This page collects 10 crystals of space group R3m that contain tin together with their elastic constant C13 and shear modulus, which we calculated with GFN1-xTB using tblite.

```
crystal     C13 (GPa)  shear modulus (GPa)
Si3Ge5Sn2       42.22                   30
SiGe3Sn6        42.86                   15
Si2Ge7Sn        43.37                   30
SiGeSn3         43.47                   19
GeSn9           44.48                   18
Si5Ge3Sn2       44.48                   31
Si3Sn5          45.11                   20
Si6GeSn         52.63                   37
Ge4Sn5C         54.01                   15
Si3Ge4Sn2C      55.21                   25
```

No clear trend links the shear modulus to the elastic constant C13 in the data shown here.